Mean nearest-neighbour distance and surface energy in films with (001) faces that contain oxygen

Here we compare mean nearest-neighbour distance and surface energy for 9 films with (001) faces that contain oxygen. The values come from calculations with PET-OMat-S, run in UPET.

```
crystal          crystal structure    film  mean nearest-neighbour distance (Å)  surface energy (J/m²)
LaAsO3(001)                 P2_1/m   6.1 Å                                1.935                  0.372
Sr2FeO4(001)                I4/mmm  18.7 Å                                2.121                  0.521
Na2LiNi3O6(001)                P-1  18.6 Å                                1.989                  0.574
Ba2MnO3(001)                  C2/c   6.3 Å                                2.203                  0.618
Ti3O5(001)                    Cmcm  14.9 Å                                1.914                  0.971
MgSiO3(001)                   C2/c   5.0 Å                                1.708                  1.032
HfTiO4(001)                   C2/m  13.0 Å                                1.908                  1.145
GeO2(001)                 I4_1/amd  11.4 Å                                1.902                  1.678
SiO2(001)                   rutile  12.1 Å                                1.733                  2.545
```

The largest mean nearest-neighbour distance belongs to Ba2MnO3(001) (2.203 Å). The smallest mean nearest-neighbour distance belongs to MgSiO3(001) (1.708 Å). Look at surface energy and mean nearest-neighbour distance side by side. A higher surface energy usually comes with a smaller mean nearest-neighbour distance. Take Ba2MnO3(001) and LaAsO3(001). Ba2MnO3(001) has the higher surface energy, 0.618 J/m² against 0.372 J/m². But its mean nearest-neighbour distance is larger, 2.203 Å against 1.935 Å. Another case goes against the trend. Compare GeO2(001) with MgSiO3(001). For surface energy, GeO2(001) leads with 1.678 J/m², while MgSiO3(001) has 1.032 J/m². For mean nearest-neighbour distance, the order does not follow: GeO2(001) has 1.902 Å, MgSiO3(001) has 1.708 Å, so the value for GeO2(001) is larger.